## Calculated values of outward shift of the neighbours and defect formation energy for point defects in crystals that contain iodine

The following table gives calculated values of the outward shift of the neighbours and defect formation energy for 12 point defects in crystals that contain iodine. All calculations were carried out with PET-OMat-S in UPET.

```
crystal      crystal structure                                      defect  mean outward shift of neighbours (Å)  defect formation energy (eV)
CuI                zinc blende          Cu-on-I antisite, cell of 32 atoms                                 -0.18                           2.7
SbTe2I                    Pmma                 I vacancy, cell of 31 atoms                                 -0.10                           1.1
Sr2H3I                   P-3m1  H vacancy (12-fold site), cell of 23 atoms                                 -0.02                           0.9
Y3Si2I                   P-3m1                Si vacancy, cell of 23 atoms                                  0.02                           1.8
Na3LiI4                  P-43m                Li vacancy, cell of 31 atoms                                  0.06                           3.0
YCI                          –          Y vacancy, sheet, cell of 23 atoms                                  0.13                           4.1
TlI                  rock salt                 I vacancy, cell of 31 atoms                                  0.17                           1.9
Cs3La3Si2I4                 Cc  Si vacancy (site 1 of 2), cell of 23 atoms                                  0.21                           2.0
LiPbIO                    C2/m                 I vacancy, cell of 23 atoms                                  0.37                           2.5
MgI2                         –          I vacancy, sheet, cell of 35 atoms                                  0.38                           2.4
Hg2AsI                     R3m                 I vacancy, cell of 27 atoms                                  0.43                           1.6
Li2HgI4                  P-42m                 I vacancy, cell of 27 atoms                                  0.54                           1.7
```

In this table, knowing the defect formation energy of a crystal said little about its outward shift of the neighbours. The highest defect formation energy in the table was that of the Y vacancy in YCI, 4.1 eV, and the lowest was that of the H vacancy in Sr2H3I, 0.9 eV. Energies of the neutral defects were calculated for atoms exchanged with the pure elements.